For each of 12 crystals that contain boron, the table gives maximum zone-centre phonon frequency without LO shift and volume per atom. Values are results of PET-OMAD-S calculations carried out with UPET 0.3.1.

| crystal | max. phonon at Γ, no LO shift (cm⁻¹) | volume per atom (Å³) |
|---|---|---|
| AgGeB (P6_3/mmc) | 660.58 | 14.9 |
| In2B5P7 (R3m) | 790.33 | 14.7 |
| Al2In3BN6 (P3m1) | 1149.19 | 12.2 |
| Y2Sc2BN5 (I4/mmm) | 1155.93 | 12.0 |
| AlB3As2P2 (R3m) | 743.72 | 14.6 |
| In3BP4 (R3m) | 697.41 | 21.8 |
| In3B3Sb5As (P3m1) | 612.13 | 22.7 |
| Y3In2BN6 (P4mm) | 1086.44 | 13.0 |
| InB2N3 (Cm) | 1221.30 | 10.6 |
| GaIn4BP6 (Cm) | 600.26 | 21.8 |
| Al5BPN5 (P3m1) | 893.07 | 10.8 |
| GaB2PN2 (P3m1) | 956.01 | 9.7 |

- Of the crystals listed, In3B3Sb5As has the largest volume per atom, at 22.7 Å³, and GaB2PN2 the smallest, at 9.7 Å³.
- The maximum zone-centre phonon frequency without LO shift and the volume per atom broadly move in opposite directions: a higher maximum zone-centre phonon frequency without LO shift usually comes with a smaller volume per atom.
- Y2Sc2BN5 and GaB2PN2 do not follow this tendency. Y2Sc2BN5 has the higher maximum zone-centre phonon frequency without LO shift (1155.93 cm⁻¹ against 956.01 cm⁻¹), but its volume per atom (12.0 Å³) is larger than that of GaB2PN2 (9.7 Å³).
- The mean volume per atom is 11.4 Å³ over the 6 crystals that contain nitrogen and 18.4 Å³ over all other entries.